## Debye temperature, elastic constant C33 and shear modulus of crystals that contain aluminium

For 16 crystals that contain aluminium, we calculated the Debye temperature, elastic constant C33 and shear modulus with PET-OMat-S, using UPET, and collect the results here.

```
crystal,elastic Debye temperature (K),C33 (GPa),shear modulus (GPa)
Al2CuAg (P4/mmm),246,107.2,20.10
CrAlInCu (P4mm),351,128.3,48.12
Al7Pt (R-3m),279,136.7,21.72
TiTaAl2 (P4/mmm),405,167.4,68.87
AlAgS2 (P3m1),201,168.0,11.00
Al2BAsP2 (I-4m2),521,170.8,52.43
Al3NiAg (P3m1),459,219.8,63.29
ScAlGa3InN6 (R3),543,236.0,76.38
Al2Au (CdI2 type),292,238.4,41.29
AlFe2SbO6 (R3),572,247.7,79.43
TiAl6W (P4/mmm),517,254.7,80.65
AlCu3Pt (R3m),332,266.5,57.23
TiAlNiRu (P4mm),487,308.9,87.89
Cr2AlGaO6 (R3),724,324.9,109.63
TaAl2Ru3 (P4/mmm),449,385.1,112.26
AlMo2N3 (R32),605,547.0,110.73
```

Looking across the table, shear modulus and elastic constant C33 mostly move together, a higher shear modulus usually meaning a higher elastic constant C33. Despite a shear modulus of 68.87 GPa, higher than the 41.29 GPa of Al2Au, TiTaAl2 has an elastic constant C33 of 167.4 GPa, which is lower than the 238.4 GPa of Al2Au. The shear modulus of Cr2AlGaO6 is 109.63 GPa and that of AlMo2N3 is 110.73 GPa, nearly equal, but the elastic constants C33 differ clearly, 324.9 GPa versus 547.0 GPa. In this set, the elastic constant C33 is highest for AlMo2N3 (547.0 GPa) and lowest for Al2CuAg (107.2 GPa). Averaged over the 3 entries that contain silver, the elastic constant C33 is 165.0 GPa. For the rest it is 262.5 GPa.